Calculated mean nearest-neighbour distance and surface energy of films that contain hafnium

The table lists the mean nearest-neighbour distance and surface energy of 7 films that contain hafnium. The values were calculated with SevenNet-0 in SevenNet 0.13.0.

```
crystal        crystal structure   film  mean nearest-neighbour distance (Å)  surface energy (J/m²)
Hf4CN3(010)                 C2/m  8.0 Å                                2.180                    2.3
HfTi4N4(001)                I4/m  8.4 Å                                2.047                    1.5
Hf2CN4(11-20)              P-3m1  5.3 Å                                1.694                    1.2
HfPtBi(110)                 I4mm  9.7 Å                                2.803                    0.7
HfSiO4(010)                 Cmmm  6.6 Å                                1.835                    0.9
Hf2Ge(101)                I4/mcm  6.1 Å                                2.774                    1.8
Hf2SiC(100)                 Imm2  9.3 Å                                2.167                    1.9
```

The smallest mean nearest-neighbour distance is found for Hf2CN4(11-20), with 1.694 Å. The largest is found for HfPtBi(110), with 2.803 Å. These crystals show no clear trend in the mean nearest-neighbour distance with the surface energy.